Here are 10 crystals of space group R3m, each with its density, mean nearest-neighbour distance and band gap. None of these numbers is measured. They come from rev-vdW-DF2 calculations that I ran in VASP 6.6.1.

```
crystal       density (g/cm³)  mean nearest-neighbour distance (Å)  band gap (eV)
Zr2Si3GeC4                4.7                                 2.01           0.00
GaMo2C                    8.6                                 2.27           0.00
YScIn2N4                  6.8                                 2.32           1.10
AgSbNCl                   6.2                                 2.46           0.43
ZnIn2S4                   4.3                                 2.46           0.18
Mn2BiBr                   7.4                                 2.54           0.00
Sc2Ge3Te4Se2              5.5                                 2.77           0.00
InBi3Se6                  7.2                                 2.87           0.39
InGeSbTe4                 6.5                                 2.98           0.00
SnPb4Te4S                 7.7                                 3.16           0.51
```

The 3 crystals that contain germanium average 0.00 eV in band gap. The remaining ones average 0.37 eV. Knowing the mean nearest-neighbour distance of a crystal in this table does not help much in guessing its band gap.